The band gap and formation energy of crystals of space group Pmm2 that contain nitrogen

Quantum ESPRESSO 7.5 was used to compute the band gap and formation energy of 7 crystals of space group Pmm2 that contain nitrogen with rev-vdW-DF2. The table collects the results.

```
crystal    band gap (eV)  formation energy (eV/atom)
InBPN               0.00                        0.57
GaBSb2N4            0.00                        0.45
In2B2PN3            0.00                        0.63
AlBPN               0.00                        0.16
GaB3As2N2           0.28                        0.14
ScBN2               0.31                       -0.85
GaBN2               2.25                       -0.49
```

Crystals with a larger band gap mostly have a lower formation energy. The rule is not strict, though. Not every crystal fits. GaBN2 has a larger band gap than ScBN2, 2.25 eV against 0.31 eV. Yet its formation energy is higher, -0.49 eV/atom against -0.85 eV/atom. In2B2PN3 has the highest formation energy in the table, at 0.63 eV/atom. ScBN2 has the lowest, at -0.85 eV/atom.